Crystals that contain sulfur: bulk modulus and density

Listed here are 8 crystals that contain sulfur with their bulk modulus and density, all calculated at the PBE+D3(BJ) level using VASP.

```
crystal    structure  bulk modulus (GPa)  density (g/cm³)
P2S3            C2/m                  28            2.813
Au2WS4         P-42m                  30            6.975
Al4Se3S           Pm                  31            3.294
SnS2          P6_3mc                  35            4.484
ZrPtSe2S2         Pm                  43            6.727
NbWSe2S2        P3m1                  58            7.181
ReTeS         P6_3mc                  59            9.648
PtS2            Pa-3                 148            8.681
```

The bulk modulus ranges from 28 GPa for P2S3 to 148 GPa for PtS2. On the whole, the density is higher where the bulk modulus is higher. One exception is SnS2, whose bulk modulus of 35 GPa is higher than the 30 GPa of Au2WS4, whilst its density, 4.484 g/cm³, is lower than 6.975 g/cm³.